## Computed values of density and volume per atom for crystals that contain yttrium

Listed below are 11 crystals that contain yttrium with their density and volume per atom. The values were calculated in UPET 0.3.1 at the PET-OMAD-S level. The column of mean atomic mass was derived from the formulas alone.

```
crystal	mean atomic mass (u)	density (g/cm³)	volume per atom (Å³)
YAl7N8 (P4/mmm)	24.36	4.35	9.30
YSc3Al3N7 (R3m)	28.77	4.62	10.35
YAlGaN3 (C2/m)	37.94	5.74	10.97
YScGaN3 (I4mm)	40.93	5.66	12.00
Y2ScGaN4 (R-3m)	43.56	5.91	12.23
YAlGaN3 (P2_1)	37.94	4.95	12.72
LaYSc2O6 (Cm)	41.37	5.27	13.04
Y3InN4 (Pmmm)	54.70	6.54	13.89
Y2Ga3InN6 (P31m)	48.82	5.71	14.19
Y2GaN3 (Cm)	48.26	5.35	14.99
Y3ZnTl2 (P-3m1)	123.48	8.30	24.70
```

The largest volume per atom in the table, 24.70 Å³, was found for Y3ZnTl2. The smallest, 9.30 Å³, was found for YAl7N8. Where the mean atomic mass was higher, the volume per atom was usually larger too. The tendency did not hold for Y3InN4 and Y2GaN3. Y3InN4 had a mean atomic mass of 54.70 u and a volume per atom of 13.89 Å³, while Y2GaN3 had 48.26 u and 14.99 Å³, so the higher mean atomic mass came with the smaller volume per atom. Averaged over the 4 crystals that contain aluminium, the volume per atom was 10.84 Å³. For the rest it was 15.01 Å³.